For 10 films that contain silicon we collect here the electron affinity, ionisation energy and band gap, obtained from calculations with RPBE in SIESTA 5.4.2. The geometries used here come from an earlier relaxation with PBEsol.

| crystal | crystal structure | film | electron affinity (eV) | ionisation energy (eV) | band gap (eV) |
|---|---|---|---|---|---|
| Si3Ge2(100) | C2/m | 9.8 Å, H-capped | 3.36 | 4.48 | 1.118 |
| Al4SiO8(001) | C2/m | 14.8 Å | 3.73 | 6.43 | 2.699 |
| Sr2Si(010) | Pnma | 10.2 Å | 1.00 | 1.49 | 0.497 |
| Si3Sn(11-20) | R3m | 6.1 Å, H-capped | 3.17 | 4.73 | 1.557 |
| Si2GeC(010) | Cm | 6.8 Å | 4.48 | 4.81 | 0.331 |
| SiC(10-10) | P6_3mc | 5.3 Å, H-capped | 1.77 | 5.06 | 3.287 |
| Si3N4(0001) | P6_3/m | 5.8 Å | 3.67 | 5.96 | 2.295 |
| SiO2(100) | P2_1 | 13.1 Å | 4.68 | 6.35 | 1.669 |
| ZnSiN2(11-20) | R-3m | 8.5 Å | 3.25 | 4.90 | 1.644 |
| Si2Ge3Sn(100) | I-4m2 | 8.1 Å, H-capped | 3.25 | 4.26 | 1.011 |

In this set, no crystal exceeds Al4SiO8(001) in ionisation energy (6.43 eV), and none falls below Sr2Si(010) (1.49 eV). Crystals with a larger band gap mostly show a higher ionisation energy too, even if a few do not follow this pattern. Compare Si3Ge2(100) with Si2GeC(010). Although Si3Ge2(100) has the larger band gap (1.118 eV versus 0.331 eV), its ionisation energy of 4.48 eV is lower than that of Si2GeC(010), which is 4.81 eV.